Listed below are the effective hole mass and density of 8 crystals of space group I-4. All values were obtained from calculations with WC in SIESTA 5.4.2.

```
crystal    hole mass (mₑ)  density (g/cm³)
Ga2HgTe4              0.1              6.3
Ga2HgSe4              0.2              6.0
AlGaAu2S4             0.3              6.1
Ga2HgS4               0.4              4.9
MgGa2Se4              0.4              4.5
Ga2CdS4               0.4              4.0
AlGaAg2S4             0.5              4.4
Zr2TiSiO8             2.2              5.2
```

The density ranges from 4.0 g/cm³ for Ga2CdS4 to 6.3 g/cm³ for Ga2HgTe4. Crystals with a larger effective hole mass mostly have a lower density.

This does not hold for Zr2TiSiO8 and Ga2CdS4. The effective hole mass of Zr2TiSiO8 is larger (2.2 mₑ against 0.4 mₑ), but its density is higher (5.2 g/cm³ against 4.0 g/cm³). Taken together, the 3 crystals that contain mercury give a mean density of 5.7 g/cm³, the remaining ones a mean of 4.8 g/cm³.